**Computed density, formation energy and mean nearest-neighbour distance for crystals of space group P1**

We calculated the density, formation energy and mean nearest-neighbour distance of 10 crystals of space group P1 with r2SCAN, using VASP 6.6.1, and collected the results in the table below. The mean atomic mass is not a calculated result. It follows from the formula.

```
crystal       mean atomic mass (u)  density (g/cm³)  formation energy (eV/atom)  mean nearest-neighbour distance (Å)
Al4In2WO12                   37.55            6.006                       -2.62                                1.860
ScTa2AlO8                    46.82            7.439                       -3.32                                1.932
YAlIn2N4                     50.19            5.668                       -0.85                                2.011
Ge2SnS5O                     48.92            3.455                       -0.55                                2.095
CuAg3Ge2S6                   60.40            4.761                       -0.31                                2.292
CuAg2HgAs2S6                 68.51            5.376                       -0.17                                2.331
GaIn3S6                      60.65            3.918                       -0.75                                2.346
Ga2CuAgSe4                   78.34            5.524                       -0.49                                2.405
AlGa5Sb2As4                  76.57            5.147                       -0.38                                2.485
AlGa2InSb4                   96.04            5.227                       -0.23                                2.678
```

CuAg2HgAs2S6 has the highest formation energy in the table, at -0.17 eV/atom. ScTa2AlO8 has the lowest formation energy, at -3.32 eV/atom. There is a clear tendency here. Where the mean atomic mass is higher, the formation energy is usually higher too. Ga2CuAgSe4 and CuAg3Ge2S6 run the other way. The mean atomic mass of Ga2CuAgSe4, at 78.34 u, is higher than the 60.40 u of CuAg3Ge2S6, yet the formation energy of Ga2CuAgSe4 is lower, at -0.49 eV/atom against -0.31 eV/atom. In the table, 3 crystals contain oxygen. Their mean formation energy is -2.16 eV/atom, compared with -0.45 eV/atom for the rest.